The following table gives calculated values for 12 point defects in crystals that contain selenium: the maximum gap near the Fermi level and defect formation energy, obtained with r2SCAN in VASP.

```
crystal,crystal structure,defect,max. gap near the Fermi level (eV),defect formation energy (eV)
NaLuSeS,I4_1md,"S-on-Se antisite, cell of 32 atoms",2.352,-0.377
Zn2BeTeSe2,P3m1,"Zn vacancy (next to 4 Se), cell of 23 atoms",2.134,3.269
MgCdSe2,R3m,"Se vacancy (next to 3 Cd and 1 Mg), cell of 27 atoms",2.096,3.079
Cd6SeS5,Cm,"S vacancy (site 4 of 5), cell of 23 atoms",1.738,2.953
MgZnSe2,R-3m,"Zn vacancy, cell of 27 atoms",1.262,2.536
Cd2TeSe,C222,"Te-on-Se antisite (site 2 of 2), cell of 24 atoms",1.047,0.418
ZnHg3Se2S2,Pmm2,"Se vacancy, cell of 31 atoms",0.894,1.432
ZnCd3HgSe5,Cm,"Cd vacancy (site 2 of 4), cell of 39 atoms",0.852,3.409
Ge2PbTe2Se,P3m1,"Se-on-Te antisite (6-fold site), cell of 24 atoms",0.794,-0.167
SnSeS,Imma,"S-on-Se antisite, cell of 24 atoms",0.783,-0.105
Zn2Hg2SeS3,P3m1,"S vacancy (next to 1 Hg and 3 Zn), cell of 31 atoms",0.514,2.097
Cd8SeS7,Cmmm,"S vacancy (site 2 of 3), cell of 31 atoms",0.247,2.848
```

With 3.409 eV, the defect formation energy of the Cd vacancy in ZnCd3HgSe5 is the highest in the table. The defect formation energy of the S-on-Se antisite in NaLuSeS, -0.377 eV, is the lowest. The maximum gap near the Fermi level does not rise or fall with the defect formation energy in any consistent manner here.

The defects are neutral, and their energies are for atoms exchanged with the pure elements.